Distance to the site's neighbours, maximum gap near the Fermi level and change in volume per atom of point defects in crystals that contain silicon

In the table below, 11 point defects in crystals that contain silicon are listed together with their distance to the site's neighbours, maximum gap near the Fermi level and change in volume per atom, which were calculated with r2SCAN+rVV10 using the unnamed code.

```
crystal     crystal structure                      defect  mean distance to neighbours (Å)  max. gap near the Fermi level (eV)  change in volume (%)
RuSi                    P2_13                    12.5% Fe                           2.6362                                0.26                −1.991
Cu2HgSiTe4              I-42m  Au-doped, cell of 40 atoms                           2.7185                                0.30                −0.926
Mg2Si            antifluorite  Ag-doped, cell of 48 atoms                           2.7622                                0.44                −0.434
Si                    diamond  Pb-doped, cell of 54 atoms                           2.5576                                0.64                 1.337
VCoSi            half-Heusler                    12.5% Pd                           2.4421                                0.66                 2.556
GaCuSiO4                   Cc  Pb-doped, cell of 42 atoms                           2.3623                                0.80                 3.885
CdSiP2                  I-42d  Ge-doped, cell of 40 atoms                           2.5771                                0.81                 0.107
Ni2SiO4                spinel   F-doped, cell of 28 atoms                           1.5951                                1.01                 1.972
In2Si2O7                 C2/m  Bi-doped, cell of 33 atoms                           2.3656                                3.56                 1.746
Si3N4                  P6_3/m   S-doped, cell of 42 atoms                           2.1639                                3.60                 2.833
Mg2SiO4                spinel  In-doped, cell of 56 atoms                           2.2521                                4.08                 2.533
```

Crystals with a larger change in volume per atom mostly have a smaller distance to the site's neighbours. Pb-doped GaCuSiO4 and F-doped Ni2SiO4 run against this tendency. Although Pb-doped GaCuSiO4 has the larger change in volume per atom (3.885 %, compared with 1.972 % for F-doped Ni2SiO4), its distance to the site's neighbours of 2.3623 Å is larger than the 1.5951 Å of F-doped Ni2SiO4.